# Density and volume per atom of crystals that contain carbon

The density and volume per atom of 8 crystals that contain carbon follow. They were calculated with SIESTA, using AM05. The mean atomic mass is taken directly from the formula.

| crystal | mean atomic mass (u) | density (g/cm³) | volume per atom (Å³) |
|---|---|---|---|
| WC (WC type) | 97.9 | 15.8 | 10.30 |
| Hf4CN (I-4m2) | 123.3 | 13.1 | 15.68 |
| ZrHfCN (P-6m2) | 73.9 | 10.1 | 12.11 |
| Ga4C3 (R-3m) | 45.0 | 6.0 | 12.40 |
| Ti4CN3 (Cmmm) | 30.7 | 5.4 | 9.49 |
| Ti2CN (P4/mmm) | 30.4 | 5.3 | 9.60 |
| NbSiC2 (P3m1) | 36.3 | 4.9 | 12.22 |
| Si14GeC (P-42m) | 29.9 | 2.6 | 18.87 |

The highest density belongs to WC, at 15.8 g/cm³. The lowest density belongs to Si14GeC, at 2.6 g/cm³. The mean atomic mass and the density tend to rise together. A higher mean atomic mass usually comes with a higher density.

An exception: Hf4CN has a higher mean atomic mass than WC (123.3 u against 97.9 u). Its density is lower all the same (13.1 g/cm³ against 15.8 g/cm³). Hf4CN has heavier atoms than WC. Still, Hf4CN is the less dense crystal. Its atoms take up more room: 15.68 Å³ against 10.30 Å³. That explains the result fully.